Point defects in crystals that contain tin, computed distance to the site's neighbours, change in volume per atom and maximum gap near the Fermi level

Calculations with PBE in VASP 6.6.1 gave distance to the site's neighbours, change in volume per atom and maximum gap near the Fermi level for 18 point defects in crystals that contain tin. The results are listed below.

| crystal | crystal structure | defect | mean distance to neighbours (Å) | change in volume (%) | max. gap near the Fermi level (eV) |
|---|---|---|---|---|---|
| TiNiSn | I-4m2 | Cu-doped, +0.75% biaxial strain in the (001) plane, cell of 24 atoms | 2.6262 | 0.3 | 0.4 |
| Si11Sn | Cm | As-doped, cell of 36 atoms | 2.5333 | 0.0 | 0.4 |
| HfTiSn2S8 | C2/m | Sb-doped, cell of 24 atoms | 2.5303 | 8.2 | 0.4 |
| HfGeSn2O8 | Imm2 | 16.7% Bi | 2.2157 | 2.1 | 0.5 |
| HfSn3O8 | P2/m | 12.5% N | 2.1401 | 1.9 | 0.7 |
| SiGe2SnO8 | Cmm2 | Bi-doped, cell of 24 atoms | 2.1726 | 7.8 | 0.7 |
| Si3Sn2C5 | P3m1 | P-doped, cell of 30 atoms | 2.2600 | 3.7 | 0.9 |
| Ge5SnN8 | R-3m | 10% Ga | 1.9876 | 0.7 | 1.0 |
| SnSiO4 | Cmmm | 3.12% N, +3% biaxial strain in the (010) plane | 2.0810 | 0.2 | 1.1 |
| Si3GeSn2N8 | Imm2 | Ga-doped, cell of 28 atoms | 2.0045 | 2.2 | 1.2 |
| MgSn2O3 | P2_1/m | Sb-doped, cell of 24 atoms | 2.1236 | -3.3 | 1.2 |
| Rb2Sn2O3 | R-3m | Ca-doped, cell of 28 atoms | 2.7361 | -3.9 | 1.3 |
| SnPb2O4 | P4_2/mbc | Bi-doped, cell of 28 atoms | 2.2681 | 3.1 | 1.3 |
| Si3SnC4 | P-43m | N-doped, cell of 32 atoms | 2.0079 | -0.5 | 1.4 |
| MgSnB2O6 | R-3 | 25% Si | 1.5837 | 7.6 | 1.9 |
| Si2GeSnO8 | Pmmm | In-doped, cell of 48 atoms | 2.0667 | 0.7 | 1.9 |
| Si5SnC6 | R3 | N-doped, cell of 24 atoms | 1.9990 | 0.0 | 2.4 |
| CaSnB2O6 | R-3 | Al-doped, cell of 40 atoms | 1.9573 | -2.0 | 3.8 |

Compare Ge5SnN8 with 10% Ga and Al-doped CaSnB2O6. The distance to the site's neighbours is 1.9876 Å and 1.9573 Å, nearly equal. The maximum gap near the Fermi level is 1.0 eV and 3.8 eV, clearly different. Sorted by distance to the site's neighbours, the crystals show a mostly falling maximum gap near the Fermi level. A crystal with a larger distance to the site's neighbours usually has a smaller maximum gap near the Fermi level. Ca-doped Rb2Sn2O3 and HfSn3O8 with 12.5% N break the trend. The distance to the site's neighbours is larger for Ca-doped Rb2Sn2O3 (2.7361 Å) than for HfSn3O8 with 12.5% N (2.1401 Å). The maximum gap near the Fermi level is larger for Ca-doped Rb2Sn2O3 (1.3 eV) than for HfSn3O8 with 12.5% N (0.7 eV). Bi-doped SnPb2O4 and Ge5SnN8 with 10% Ga likewise do not follow the tendency. For Bi-doped SnPb2O4, the distance to the site's neighbours is 2.2681 Å. For Ge5SnN8 with 10% Ga, it is 1.9876 Å. The maximum gap near the Fermi level is 1.3 eV for Bi-doped SnPb2O4 and 1.0 eV for Ge5SnN8 with 10% Ga. So Bi-doped SnPb2O4 has the larger distance to the site's neighbours, but its maximum gap near the Fermi level is larger. For the 3 crystals that contain hafnium, the maximum gap near the Fermi level averages 0.5 eV. For the remaining crystals it averages 1.4 eV.